This table summarises the density of states near the Fermi level and work function of 6 films with (001) faces. Each value comes from a revPBE calculation run in PySCF. Structural relaxation was carried out separately, using PBEsol, before the properties were calculated.

| crystal | crystal structure | film | DOS within 0.2 eV of the Fermi level (states/eV per atom) | work function (eV) |
|---|---|---|---|---|
| W2MoSi6(001) | Fmmm | 6.8 Å | 0.69 | 4.38 |
| Al4Cu(001) | Immm | 7.0 Å | 0.43 | 3.93 |
| TaSi2(001) | I4/mmm | 4.1 Å | 0.74 | 4.45 |
| TaC(001) | rock salt | 6.7 Å | 0.31 | 3.42 |
| Ta(001) | Pm-3n | 3.3 Å | 1.87 | 4.21 |
| Y(001) | fcc | 12.4 Å | 1.89 | 2.61 |

Sorting by work function does not bring the density of states near the Fermi level into any recognisable order. In terms of density of states near the Fermi level, the extremes are Y(001) (1.89 states/eV per atom) and TaC(001) (0.31 states/eV per atom).